For 10 crystals of space group P3m1 I calculated the minimum direct gap and effective electron mass with PW91, using FLEUR, and collected the results in the table below. The crystal structures were relaxed beforehand with PBE, not with the method used for these values. Only the mean atomic mass is not a result of the calculations, since it is just the formula weight divided by the number of atoms.

```json
[
  {"crystal": "LaYO3", "mean atomic mass (u)": 55.2, "minimum direct gap (eV)": 4.44, "electron mass (mₑ)": 1.06},
  {"crystal": "YScInN3", "mean atomic mass (u)": 48.5, "minimum direct gap (eV)": 2.05, "electron mass (mₑ)": 0.48},
  {"crystal": "YScGaN3", "mean atomic mass (u)": 40.9, "minimum direct gap (eV)": 1.84, "electron mass (mₑ)": 0.38},
  {"crystal": "YScAlN3", "mean atomic mass (u)": 33.8, "minimum direct gap (eV)": 1.55, "electron mass (mₑ)": 0.29},
  {"crystal": "CdPbSeS", "mean atomic mass (u)": 107.7, "minimum direct gap (eV)": 1.44, "electron mass (mₑ)": 0.23},
  {"crystal": "ScInN2", "mean atomic mass (u)": 46.9, "minimum direct gap (eV)": 1.37, "electron mass (mₑ)": 0.20},
  {"crystal": "BeCd2SeS2", "mean atomic mass (u)": 62.8, "minimum direct gap (eV)": 1.46, "electron mass (mₑ)": 0.16},
  {"crystal": "Zn3HgS4", "mean atomic mass (u)": 65.6, "minimum direct gap (eV)": 0.77, "electron mass (mₑ)": 0.12},
  {"crystal": "AlGa2AsP2", "mean atomic mass (u)": 50.5, "minimum direct gap (eV)": 1.13, "electron mass (mₑ)": 0.10},
  {"crystal": "AlGa2As2P", "mean atomic mass (u)": 57.9, "minimum direct gap (eV)": 0.74, "electron mass (mₑ)": 0.07}
]
```

Effective electron mass and minimum direct gap broadly move in the same direction in this set: a larger effective electron mass tends to come with a larger minimum direct gap. Compare CdPbSeS with BeCd2SeS2. Although CdPbSeS has the larger effective electron mass, 0.23 mₑ against 0.16 mₑ, its minimum direct gap of 1.44 eV is smaller than that of BeCd2SeS2, 1.46 eV. If you sort by minimum direct gap, LaYO3 comes out on top with 4.44 eV and AlGa2As2P at the bottom with 0.74 eV.